Calculated density of states near the Fermi level, density and volume per atom of 10 crystals that contain zirconium are collected in the table. All values were obtained with HSEsol in the unnamed plane-wave code.

```
crystal	structure	DOS within 0.2 eV of the Fermi level (states/eV per atom)	density (g/cm³)	volume per atom (Å³)
Zr2N	CdI2 type	0.64	6.79	16.00
Zr4CN2	I-4m2	0.49	6.97	13.78
Zr2C	R-3m	0.41	6.39	16.84
Zr2C	CdI2 type	0.40	6.34	16.97
Zr3Al3PdRh2	P-62m	0.39	7.30	16.85
Zr3Al3PdIr2	P-62m	0.37	9.20	16.95
ZrCo	CsCl type	0.37	7.57	16.47
Zr2AlSi2	Immm	0.35	5.26	16.77
Zr3Al3Ag2Pd	P-62m	0.33	6.98	17.90
Zr2S	P6_3/mmc	0.30	6.03	19.70
```

Where the density of states near the Fermi level is higher, the volume per atom is usually smaller. Zr2C (CdI2 type) departs from this trend. Its density of states near the Fermi level is higher than that of Zr2AlSi2 (0.40 states/eV per atom against 0.35 states/eV per atom), yet its volume per atom is larger (16.97 Å³ against 16.77 Å³). The mean volume per atom is 15.86 Å³ among the 3 crystals that contain carbon and 17.23 Å³ among the rest.